Listed below are the distance to the site's neighbours, change in volume per atom, substitution energy and maximum gap near the Fermi level of 11 point defects in crystals that contain nitrogen. The values were calculated with VASP at the PBEsol level.

| crystal | crystal structure | defect | mean distance to neighbours (Å) | change in volume (%) | substitution energy (eV) | max. gap near the Fermi level (eV) |
|---|---|---|---|---|---|---|
| Ga5In3N8 | P3m1 | Cd-doped, cell of 48 atoms | 2.2182 | 1.5 | 3.186 | 0.22 |
| Sc3Al2N5 | R-3m | Ga-doped, cell of 40 atoms | 2.1369 | 0.6 | 2.272 | 0.43 |
| Mg3VN3 | Cmcm | C-doped, cell of 28 atoms | 1.8088 | 1.5 | 3.132 | 0.47 |
| Sn3N4 | P6_3/m | Al-doped, cell of 28 atoms | 1.8895 | -2.3 | -1.602 | 0.56 |
| Sc3InN4 | R-3m | Zn-doped, cell of 32 atoms | 2.2865 | -1.2 | 0.880 | 0.65 |
| Sc2GaN3 | Immm | O-doped, cell of 30 atoms | 2.2651 | 0.0 | -2.626 | 0.91 |
| Al5GaN6 | P31m | Si-doped, cell of 36 atoms | 2.2569 | 4.8 | 7.725 | 1.38 |
| Al2GaInN4 | Pm | Hg-doped, cell of 32 atoms | 2.2644 | 2.4 | 4.543 | 1.61 |
| GaN | wurtzite | C-doped, cell of 36 atoms | 1.9515 | 0.6 | 3.747 | 1.77 |
| ScAl5N6 | C2/m | S-doped, cell of 36 atoms | 2.2738 | 4.1 | 4.763 | 2.57 |
| Si3Ge3N8 | P3 | Sn-doped, cell of 28 atoms | 1.9983 | 2.5 | 1.397 | 3.04 |

With 7.725 eV, the substitution energy of Si-doped Al5GaN6 is the highest in the set. The lowest substitution energy, -2.626 eV, is calculated for O-doped Sc2GaN3. In most cases, the substitution energy is higher where the change in volume per atom is larger. This tendency is not followed by Sn-doped Si3Ge3N8 and C-doped GaN. Although the change in volume per atom of Sn-doped Si3Ge3N8 is larger (2.5 % against 0.6 %), its substitution energy of 1.397 eV is lower than the 3.747 eV of C-doped GaN. A mean substitution energy of 4.826 eV is found for the 4 crystals that contain aluminium, and of 1.159 eV for the others. The defects are treated as neutral, and their energies refer to atoms exchanged with the pure elements.